**Table of effective electron masses for a set of crystals of space group P-3m1**

For 10 crystals of space group P-3m1, the effective electron masses have been calculated with PBEsol, using GPAW 26.7.0. The results are collected in the table below. It should be stated that the mean atomic mass follows from the formula alone and is not a calculated quantity.

```
crystal    electron mass (mₑ)  mean atomic mass (u)
Sr3As2                   0.42                 82.54
Mg2PbSe3                 0.26                 82.12
Cs4AgRhC4                0.53                 79.05
CaCd2P2                  0.11                 65.37
CaCu2Se2                 0.10                 65.02
SiGe                     0.21                 50.36
CaCu2S2                  0.18                 46.26
Na2PdC2                  0.21                 35.28
Mg2GeO4                  0.37                 26.46
CaMg2N2                  0.22                 23.34
```

For these crystals, effective electron mass and mean atomic mass appear to vary independently of each other. At the upper end of the range, Cs4AgRhC4 reaches an effective electron mass of 0.53 mₑ. At the lower end stands CaCu2Se2, with 0.10 mₑ.